Electron affinity and ionisation energy of films that contain phosphorus

For 12 films that contain phosphorus, the electron affinity and ionisation energy were calculated with PBEsol using VASP 6.6.1. The results are given in the table.

| crystal | crystal structure | film | electron affinity (eV) | ionisation energy (eV) |
|---|---|---|---|---|
| Al5AsP4(100) | I-4 | 13.1 Å | 4.747 | 5.11 |
| In2PN(110) | Pmc2_1 | 10.0 Å | 4.570 | 5.25 |
| Al4InAs3P2(11-20) | R3m | 8.0 Å | 4.283 | 5.41 |
| PaSbP(100) | – | 9 Å, P at the surface | 4.263 | 4.37 |
| InBP2(11-20) | R3m | 5.4 Å | 4.102 | 4.29 |
| In4CdP4Se(11-20) | R3m | 8.4 Å | 4.088 | 5.30 |
| Ga2AsP(010) | Cm | 17.6 Å | 3.923 | 5.03 |
| In4BiSbP2(11-20) | – | 9 Å, Bi at the surface | 3.733 | 4.60 |
| In3AsP2(100) | I-4m2 | 4.2 Å | 3.588 | 5.20 |
| CaZn2P2(11-20) | P-3m1 | 8.0 Å | 2.995 | 4.22 |
| Y2Sc2AlPN4(010) | Imm2 | 4.5 Å | 2.737 | 2.77 |
| Rb4PCl(100) | Pmn2_1 | 8.0 Å | 1.896 | 1.93 |

With some exceptions, the crystals with a higher ionisation energy are also those with a larger electron affinity. Although the ionisation energy of In3AsP2(100) (5.20 eV) is higher than that of PaSbP(100) (4.37 eV), the electron affinity of In3AsP2(100) (3.588 eV) is smaller than that of PaSbP(100) (4.263 eV). With 5.41 eV, the ionisation energy of Al4InAs3P2(11-20) is the highest in the set. With 1.93 eV, that of Rb4PCl(100) is the lowest.